Arsenic-doped crystals that contain oxygen, with calculated maximum atomic spin moment and gap between filled and empty levels

Below are 6 arsenic-doped crystals that contain oxygen. For each, the table gives maximum atomic spin moment and gap between filled and empty levels as calculated with PBE in CP2K 2026.2. Relaxation of the structures was done earlier, with PBEsol.

| crystal | crystal structure | defect | max. spin moment of an atom (μB) | gap between filled and empty levels (eV) |
|---|---|---|---|---|
| Si2N2O | Cmc2_1 | As-doped, cell of 30 atoms | 0.9 | 0.965 |
| Ta2O5 | Pbam | As-doped, cell of 28 atoms | 0.9 | 1.054 |
| Ba2HfTiO6 | P4mm | As-doped, cell of 30 atoms | 0.8 | 0.329 |
| MgO | rock salt | As-doped, cell of 32 atoms | 0.8 | 0.000 |
| Mg4ZnO5 | C2/m | As-doped, cell of 30 atoms | 0.7 | 0.294 |
| YTaO4 | P2/c | As-doped, cell of 24 atoms | 0.6 | 0.293 |

There is a tendency here. Crystals with a larger maximum atomic spin moment usually have a larger gap between filled and empty levels. As-doped MgO goes against this: its maximum atomic spin moment is larger than that of As-doped Mg4ZnO5 (0.8 μB against 0.7 μB), yet its gap between filled and empty levels is smaller (0.000 eV against 0.294 eV).